## Table of computed degree of spin polarisation near the Fermi level, Fermi velocity and net spin moment per atom for crystals of space group Cmmm

Calculations with PW91 in FLEUR provided the degree of spin polarisation near the Fermi level, Fermi velocity and net spin moment per atom of the 16 crystals of space group Cmmm collected in the following table. The crystal structures used in these calculations had previously been relaxed with PBEsol.

\begin{tabular}{lrrr}
\hline
crystal & degree of spin polarisation (\%) & mean Fermi velocity (×10⁵ m/s) & net moment per atom (μB) \\
\hline
Ag3Ru & 8.64 & 4.7 & 0.2 \\
NbMn & 34.70 & 3.9 & 0.3 \\
CoAg3 & 59.70 & 4.4 & 0.4 \\
Ni3Pd & 78.79 & 2.5 & 0.6 \\
MnZn3 & 41.95 & 4.1 & 0.6 \\
MnMo & 38.20 & 4.3 & 0.7 \\
InCo2Ni & 74.20 & 1.9 & 0.7 \\
NbFe & 6.92 & 4.9 & 0.7 \\
Co2NiRu & 16.35 & 2.9 & 0.8 \\
MnCu3 & 30.87 & 4.4 & 0.9 \\
Co2NiCu & 71.23 & 2.7 & 1.0 \\
MnAu3 & 29.18 & 5.9 & 1.1 \\
CoRu & 15.96 & 3.4 & 1.1 \\
Co2NiPd & 74.21 & 3.2 & 1.1 \\
Co3Pd & 75.91 & 2.9 & 1.4 \\
Fe3Pd & 66.52 & 2.5 & 2.1 \\
\hline
\end{tabular}

The Fermi velocity ranges from 1.9 ×10⁵ m/s for InCo2Ni to 5.9 ×10⁵ m/s for MnAu3. In general, the Fermi velocity tends to be lower where the degree of spin polarisation near the Fermi level is higher. A counterexample is provided by CoAg3 and Co2NiRu. With a degree of spin polarisation near the Fermi level of 59.70 %, CoAg3 exceeds the 16.35 % of Co2NiRu in this respect, yet its Fermi velocity is higher: 4.4 ×10⁵ m/s, as opposed to 2.9 ×10⁵ m/s for Co2NiRu. Among the crystals in the table, 5 contain nickel. Their mean Fermi velocity is 2.6 ×10⁵ m/s, compared with 4.1 ×10⁵ m/s for the remainder.